### Calculated band gap and formation energy for crystals that contain bromine

This section looks at 13 crystals that contain bromine. For each of them, the band gap and formation energy were calculated with PBE+D3(BJ), using Quantum ESPRESSO 7.5.

| crystal | structure | band gap (eV) | formation energy (eV/atom) |
|---|---|---|---|
| Cu2AsBr | P3m1 | 0.00 | 0.0112 |
| Ga2PBr | R3m | 1.23 | -0.3003 |
| Zn2PBr | P3m1 | 0.00 | -0.4174 |
| GaCuI3Br | Cm | 0.00 | -0.5806 |
| CdHg3I3Br5 | Pmm2 | 1.16 | -0.6802 |
| SbBr4 | Cmmm | 0.00 | -0.6862 |
| CdHg3I2Br6 | Pmm2 | 1.20 | -0.7002 |
| MgZnBrN | R3m | 1.20 | -0.7009 |
| ZnSnBr6 | R3 | 1.80 | -0.9532 |
| CdIBr | P3m1 | 2.12 | -0.9697 |
| NaBBr4 | Cmcm | 4.17 | -1.0337 |
| ZnCd2Br6 | P-3m1 | 2.78 | -1.0440 |
| CdBr2 | P-3m1 | 2.77 | -1.0737 |

When the crystals are compared, those with a larger band gap usually show a lower formation energy, though there may be exceptions. An exception is Ga2PBr: its band gap is larger than that of SbBr4 (1.23 eV against 0.00 eV), yet its formation energy is higher (-0.3003 eV/atom against -0.6862 eV/atom). The same kind of deviation appears for NaBBr4 and CdBr2. The band gap of NaBBr4 is larger (4.17 eV against 2.77 eV), while its formation energy, -1.0337 eV/atom, is higher than the value of -1.0737 eV/atom for CdBr2.